**Computed maximum shift of a host atom, defect formation energy and outward shift of the neighbours for a set of point defects in crystals that contain arsenic**

The following values of maximum shift of a host atom, defect formation energy and outward shift of the neighbours for 6 point defects in crystals that contain arsenic are calculated, not measured. The calculations used MACE-MPA-0 as implemented in MACE.

```
crystal    crystal structure                                             defect  max. shift of a host atom (Å)  defect formation energy (eV)  mean outward shift of neighbours (Å)
AlGaAsN                  R3m                       Al vacancy, cell of 27 atoms                            0.5                           2.5                                   0.5
GaInAsP                   Pm         Ga vacancy (site 2 of 3), cell of 23 atoms                            0.3                           2.3                                  -0.3
AlInBiAs                  Pm  Bi-on-In antisite (site 1 of 2), cell of 32 atoms                            0.3                           0.7                                   0.1
CaAuAs              P6_3/mmc                       Au vacancy, cell of 23 atoms                            0.1                           0.5                                  -0.1
ZrCuSiAs              P4/nmm                Zr-on-Si antisite, cell of 32 atoms                            0.1                           2.2                                   0.1
Al4SbAsP2                 Cm   As-on-P antisite (site 2 of 2), cell of 32 atoms                            0.1                           0.2                                   0.1
```

In terms of defect formation energy, the Al vacancy in AlGaAsN comes top with 2.5 eV and the As-on-P antisite in Al4SbAsP2 bottom with 0.2 eV. On the whole, the maximum shift of a host atom tends to be larger where the defect formation energy is higher. The Zr-on-Si antisite in ZrCuSiAs does not follow this pattern: its defect formation energy is higher than that of the Bi-on-In antisite in AlInBiAs (2.2 eV against 0.7 eV), yet its maximum shift of a host atom is smaller (0.1 Å against 0.3 Å). These are neutral defects, with energies calculated for atoms exchanged with the pure elements.